**Computed mean nearest-neighbour distance and density for crystals of space group R-3m**

Listed below are the mean nearest-neighbour distance and density of 10 crystals of space group R-3m, as calculated with MACE-MPA-0 in MACE 0.3.16. The mean atomic mass is not a result of the calculations. It follows directly from the chemical formula.

| crystal | mean nearest-neighbour distance (Å) | density (g/cm³) | mean atomic mass (u) |
|---|---|---|---|
| Ti4CrC5 | 2.123 | 5.186 | 30 |
| Mg3ZnSn2O8 | 2.026 | 5.105 | 36 |
| CdGeN2 | 1.890 | 5.292 | 53 |
| TaNiSi4 | 2.364 | 6.655 | 59 |
| Ni2Cu3 | 2.526 | 8.921 | 62 |
| Sn2SbBr | 3.127 | 5.682 | 110 |
| In4CoAu | 2.680 | 8.950 | 119 |
| MgZrBi2 | 3.022 | 8.051 | 133 |
| NbW | 2.845 | 13.030 | 138 |
| LiPrTl2 | 3.253 | 8.717 | 139 |

On the whole, mean atomic mass follows mean nearest-neighbour distance: where the mean nearest-neighbour distance is larger, the mean atomic mass tends to be higher. Against this tendency, Ti4CrC5 has a larger mean nearest-neighbour distance than CdGeN2 (2.123 Å against 1.890 Å) but a lower mean atomic mass (30 u against 53 u). With a mean nearest-neighbour distance of 3.127 Å against 2.845 Å for NbW, Sn2SbBr has the larger mean nearest-neighbour distance of the two. Here too the tendency fails, since the mean atomic mass of Sn2SbBr (110 u) is lower than that of NbW (138 u).